### Results for crystals with the rock-salt structure: volume per atom and density

The following table holds calculated volume per atom and density for 10 crystals with the rock-salt structure. The calculations used AM05 and were run in SIESTA. Mean atomic masses are given by the formula of each crystal and are not calculated results.

| crystal | volume per atom (Å³) | mean atomic mass (u) | density (g/cm³) |
|---|---|---|---|
| PtH | 8.868 | 98.0 | 18.4 |
| NiH | 6.158 | 29.9 | 8.0 |
| CuH | 6.954 | 32.3 | 7.7 |
| CrC | 8.175 | 32.0 | 6.5 |
| CdS | 19.850 | 72.2 | 6.0 |
| LaP | 26.846 | 84.9 | 5.3 |
| GeS | 19.473 | 52.3 | 4.5 |
| BaS | 32.391 | 84.7 | 4.3 |
| CsBr | 48.311 | 106.4 | 3.7 |
| CaS | 22.652 | 36.1 | 2.6 |

A higher density is, for the most part, accompanied by a smaller volume per atom. PtH and CuH depart from this pattern. The density is higher for PtH (18.4 g/cm³) than for CuH (7.7 g/cm³), yet the volume per atom of PtH, at 8.868 Å³, is larger than the 6.954 Å³ found for CuH. The mean atomic mass of PtH is 98.0 u, while that of CuH is 32.3 u. This difference outweighs the larger volume per atom of PtH and makes it the denser crystal.